### Change in volume per atom and distance to the site's neighbours, calculated for germanium-doped crystals

Using CHGNet 0.3.0+D3(BJ) in the chgnet package, the change in volume per atom and distance to the site's neighbours were calculated for 15 germanium-doped crystals, and the results are tabulated below.

```
crystal     crystal structure                                                                defect  change in volume (%)  mean distance to neighbours (Å)
BaCd2P2                 P-3m1                                            Ge-doped, cell of 30 atoms                   0.8                            2.719
MnAl2Te4                I-42m                                            Ge-doped, cell of 28 atoms                  -0.6                            2.690
Ga4Te3S                  P3m1    Ge-doped, −2% biaxial strain in the (0001) plane, cell of 32 atoms                  -0.1                            2.651
InSe                 P6_3/mmc  Ge-doped, −4.5% biaxial strain in the (0001) plane, cell of 32 atoms                  -0.7                            2.539
Zn3P2                P4_2/nmc                                            Ge-doped, cell of 40 atoms                   0.5                            2.502
Al5GaSb2P4                 Cm                                            Ge-doped, cell of 24 atoms                   1.7                            2.475
GaIn3As4                P-43m                                            Ge-doped, cell of 32 atoms                   0.1                            2.466
Ga2SbAs                 P-4m2                                            Ge-doped, cell of 32 atoms                   0.1                            2.458
Ga4SeS3                  P3m1                                            Ge-doped, cell of 32 atoms                   0.6                            2.449
SiS2                CdI2 type                                            Ge-doped, cell of 27 atoms                   1.5                            2.376
Si4SnC5                   R3m                                            Ge-doped, cell of 30 atoms                   1.2                            1.976
AlGaO3                    R32                                            Ge-doped, cell of 40 atoms                   1.2                            1.943
AlGaB4N6                   Pm                                            Ge-doped, cell of 24 atoms                   6.6                            1.825
RbNa2BO3                 Pmmn                                            Ge-doped, cell of 28 atoms                   5.0                            1.762
In2Si2O7                 C2/m                                            Ge-doped, cell of 33 atoms                   1.5                            1.747
```

- Values of distance to the site's neighbours range from 1.747 Å for Ge-doped In2Si2O7 to 2.719 Å for Ge-doped BaCd2P2.
- On the whole, the change in volume per atom falls as the distance to the site's neighbours rises.
- For Ge-doped BaCd2P2 and Ge-doped GaIn3As4 the order is different: Ge-doped BaCd2P2 has the larger distance to the site's neighbours (2.719 Å versus 2.466 Å), while its change in volume per atom (0.8 %) is larger than that of Ge-doped GaIn3As4 (0.1 %).
- Ge-doped Al5GaSb2P4 relative to Ge-doped Si4SnC5 is a further case. Its distance to the site's neighbours is larger (2.475 Å and 1.976 Å respectively), whereas its change in volume per atom is larger (1.7 % and 1.2 % respectively).
- Splitting the table, the 3 crystals that contain oxygen give a mean distance to the site's neighbours of 1.817 Å, and the rest give 2.427 Å.